## The band gaps of some crystals of two elements

Below are 18 crystals of two elements. Their band gaps come from calculations with PBE+D3(BJ) in VASP 6.6.1. The crystal structures were relaxed with PBE before these calculations. The mean atomic mass follows from the formula alone. It is not a result of the calculations.

\begin{tabular}{lrrr}
\hline
crystal & structure & mean atomic mass (u) & band gap (eV) \\
\hline
Ga2O3 & R-3c & 37.5 & 2.366 \\
Ge3Sb4 & P6\_3/m & 100.7 & 0.000 \\
AgAu4 & Immm & 179.2 & 0.000 \\
Al2S3 & R-3c & 30.0 & 2.434 \\
CaF2 & P4/mmm & 26.0 & 5.144 \\
Ca2Sn & Pnma & 66.3 & 0.000 \\
SnO2 & C222\_1 & 50.2 & 2.051 \\
In2S3 & R-3c & 65.2 & 0.293 \\
SiO2 & C2 & 20.0 & 5.649 \\
HgSe & zinc blende & 139.8 & 0.000 \\
SiO2 & Pna2\_1 & 20.0 & 5.614 \\
SiC & wurtzite & 20.0 & 2.304 \\
ZnO & rock salt & 40.7 & 0.722 \\
CaSb2 & P2\_1/m & 94.5 & 0.000 \\
GaP & wurtzite & 50.3 & 1.282 \\
K4Sb3 & Cmcm & 74.5 & 0.000 \\
SiC & NiAs type & 20.0 & 0.000 \\
CdSe & zinc blende & 95.7 & 0.487 \\
\hline
\end{tabular}

There is a trend in the table. Crystals with a larger band gap tend to have a lower mean atomic mass. GaP does not fit the trend when compared with SiC (NiAs type). It has the larger band gap of the two (1.282 eV and 0.000 eV). However, its mean atomic mass is higher (50.3 u and 20.0 u). Of the crystals in the table, 5 contain oxygen. On average, their band gap is 3.280 eV. For the remaining ones it is 0.919 eV.

Band gaps from PBE+D3(BJ) are usually smaller than measured ones.